**Calculated density, minimum optical phonon frequency and longitudinal speed of sound for crystals of space group P2_1**

Below are calculated values of the density, minimum optical phonon frequency and longitudinal speed of sound for 14 crystals of space group P2_1. The method throughout was PET-OMat-S, run in UPET.

```
crystal    density (g/cm³)  min. optical phonon at Γ (cm⁻¹)  longitudinal speed of sound (km/s)
Ir2SiGe              14.07                            84.57                                4.61
Re2SiGe              13.54                            86.53                                4.96
GaRu2Bi              11.69                            60.91                                4.04
HfMoO4                8.15                           100.71                                6.50
FeCoSiGe              7.62                           148.34                                6.29
Ni2SiGe               7.34                            87.57                                5.06
Pd2Sb2PBr             7.24                            43.97                                3.96
Mn2SiGe               6.97                           137.44                                5.85
FeNiSi2               6.42                           173.40                                7.41
WTeO6                 6.22                            19.61                                6.51
AlGaInN3              5.58                           119.20                                7.08
ZnTl2Br4              5.14                            20.52                                1.54
NaBiP2Se6             4.74                            26.30                                2.45
ZnTl2Cl4              4.51                            18.39                                1.71
```

- Of the crystals listed, FeNiSi2 has the highest longitudinal speed of sound, at 7.41 km/s, whilst ZnTl2Br4 has the lowest, at 1.54 km/s.
- Taken across the table, the crystals with the higher minimum optical phonon frequency mostly show the higher longitudinal speed of sound too.
- Compare Ir2SiGe and WTeO6. Although Ir2SiGe has the higher minimum optical phonon frequency (84.57 cm⁻¹, with 19.61 cm⁻¹ for WTeO6), its longitudinal speed of sound is lower, at 4.61 km/s against 6.51 km/s.